Crystals that contain strontium: calculated effective hole mass, volume per atom and density

Below are effective hole mass, volume per atom and density of 6 crystals that contain strontium. They come from SCAN+rVV10 calculations run in VASP.

```
crystal   structure  hole mass (mₑ)  volume per atom (Å³)  density (g/cm³)
SrPbO2       Pmc2_1             0.4                17.458             7.77
SrHfO3       I4/mcm             2.1                13.406             7.78
SrMnTeO6       P312             2.7                13.317             5.07
SrMnWO6        P312             1.9                13.183             5.91
Ba4SrO5        I4/m             1.0                20.189             5.90
SrMnSO6        P312             2.2                11.568             4.32
```

SrMnTeO6 has the largest effective hole mass in the table, at 2.7 mₑ. SrPbO2 has the smallest, at 0.4 mₑ. As a tendency, a larger effective hole mass goes with a smaller volume per atom. The tendency does not hold for SrHfO3 and SrMnWO6. SrHfO3 has a larger effective hole mass (2.1 mₑ vs. 1.9 mₑ). Its volume per atom is nonetheless larger (13.406 Å³ vs. 13.183 Å³). For the 3 crystals that contain manganese, the mean effective hole mass is 2.3 mₑ. For the rest it is 1.2 mₑ.